## Table of densities of states near the Fermi level: crystals that contain lithium

Below are densities of states near the Fermi level for 6 crystals that contain lithium. The values come from WC calculations run in SIESTA. The formula alone gives the mean atomic mass. It is not an output of the calculations.

| crystal | structure | DOS within 0.2 eV of the Fermi level (states/eV per atom) | mean atomic mass (u) |
|---|---|---|---|
| Li2Cl3 | R-3c | 1.11 | 24.0 |
| LiPt | WC type | 0.30 | 101.0 |
| LiGa3Hg3Bi | P4mm | 0.35 | 128.4 |
| KLiWCl6 | F-43m | 0.96 | 49.2 |
| Li4ZnIn2Co | R3m | 0.45 | 47.7 |
| LiIn3Pt2 | R3m | 0.41 | 123.6 |

Sorting by mean atomic mass brings out an inverse trend. A higher mean atomic mass generally means a lower density of states near the Fermi level. LiGa3Hg3Bi and LiPt go against this. LiGa3Hg3Bi has the higher mean atomic mass (128.4 u against 101.0 u), yet its density of states near the Fermi level is higher: 0.35 states/eV per atom against 0.30 states/eV per atom. 1.11 states/eV per atom for Li2Cl3 is the highest density of states near the Fermi level listed. The lowest is 0.30 states/eV per atom, for LiPt.